Crystals of space group P2_1/c, with calculated Young's modulus, minimum optical phonon frequency, maximum zone-centre phonon frequency without LO shift and bulk modulus

Calculations with MACE-MPA-0 in MACE gave the Young's modulus, minimum optical phonon frequency, maximum zone-centre phonon frequency without LO shift and bulk modulus of the 18 crystals of space group P2_1/c listed here.

| crystal | Young's modulus (GPa) | min. optical phonon at Γ (cm⁻¹) | max. phonon at Γ, no LO shift (cm⁻¹) | bulk modulus (GPa) |
|---|---|---|---|---|
| VInSe4 | 65 | 48 | 198.66 | 59 |
| LaAgTeS | 60 | 38 | 237.06 | 54 |
| TiNbO4 | 192 | -64 | 575.23 | 191 |
| CaLa2SnO6 | 150 | 73 | 588.12 | 124 |
| La2ScInO6 | 175 | 83 | 593.14 | 150 |
| La2YScO6 | 173 | 82 | 598.56 | 146 |
| La2ScGaO6 | 193 | 87 | 632.05 | 159 |
| CaLa2TiO6 | 164 | 74 | 638.26 | 139 |
| VWO4 | 179 | 94 | 647.49 | 149 |
| YScGa2O6 | 157 | -62 | 666.31 | 138 |
| MgSc2ZrO6 | 199 | -69 | 671.57 | 152 |
| CaSc2ZrO6 | 156 | -88 | 719.80 | 106 |
| Sr2ZrHfO6 | 217 | 89 | 754.58 | 152 |
| ScAl2InO6 | 155 | -100 | 755.68 | 127 |
| HfGeO4 | 250 | 70 | 758.94 | 185 |
| SrSc2ZrO6 | 103 | -66 | 795.58 | 89 |
| BaZrAl2O6 | 157 | -55 | 934.21 | 114 |
| Zn3N2O8 | 82 | 11 | 948.36 | 83 |

The table showed a tendency for crystals of higher bulk modulus to have a higher Young's modulus. Compared with Sr2ZrHfO6, TiNbO4 had a higher bulk modulus, 191 GPa against 152 GPa, but a lower Young's modulus, 192 GPa against 217 GPa, contrary to the tendency. No crystal in the table exceeded HfGeO4 in Young's modulus, which came to 250 GPa, and none fell below LaAgTeS, at 60 GPa.

The phonon frequencies in the table were recorded with imaginary values shown as negative ones. Any such value indicated that the structure was unstable in this form.